### Table of change in volume per atom, distance to the site's neighbours and maximum gap near the Fermi level for silicon-doped crystals

The table below lists the change in volume per atom, distance to the site's neighbours and maximum gap near the Fermi level of 14 silicon-doped crystals, calculated with r2SCAN in the unnamed code.

\begin{tabular}{lrrrrr}
\hline
crystal & crystal structure & defect & change in volume (\%) & mean distance to neighbours (Å) & max. gap near the Fermi level (eV) \\
\hline
GaAlAs2 & Pmn2\_1 & Si-doped, cell of 32 atoms & 0.07 & 2.414 & 1.58 \\
Al3Ga4Sb7 & R3m & Si-doped, cell of 42 atoms & 0.47 & 2.650 & 0.25 \\
BP & I-4m2 & Si-doped, +1.5\% biaxial strain in the (001) plane, cell of 32 atoms & 1.04 & 2.186 & 1.17 \\
Ga5As4P & Imm2 & Si-doped, cell of 30 atoms & -0.25 & 2.382 & 1.12 \\
AlGa2N3 & Imm2 & Si-doped, cell of 30 atoms & -0.69 & 1.781 & 3.09 \\
ZnGeO3 & Pnma & Si-doped, cell of 40 atoms & -1.36 & 1.821 & 2.92 \\
AuPS4 & I-4 & Si-doped, cell of 24 atoms & 1.10 & 2.153 & 1.34 \\
MgTe & wurtzite & Si-doped, cell of 36 atoms & -0.55 & 2.724 & 1.62 \\
Zn2GeSnAs4 & I-4 & Si-doped, cell of 40 atoms & -1.65 & 2.387 & 0.58 \\
Al3GaIn2N6 & P3m1 & Si-doped, cell of 36 atoms & 4.47 & 2.400 & 0.72 \\
Ga2AsP & P-4m2 & Si-doped, cell of 32 atoms & -0.23 & 2.372 & 1.42 \\
MgSe & wurtzite & Si-doped, cell of 72 atoms & 0.41 & 2.674 & 1.13 \\
InAgSe2 & I-42d & Si-doped, cell of 40 atoms & -0.84 & 2.323 & 0.41 \\
CsAgC2 & P4\_2/mmc & Si-doped, cell of 32 atoms & 0.34 & 1.655 & 1.85 \\
\hline
\end{tabular}

When maximum gap near the Fermi level is compared with change in volume per atom, no clear pattern is found for these crystals. The smallest change in volume per atom is obtained for Si-doped Zn2GeSnAs4 (-1.65 %) and the largest change in volume per atom for Si-doped Al3GaIn2N6 (4.47 %).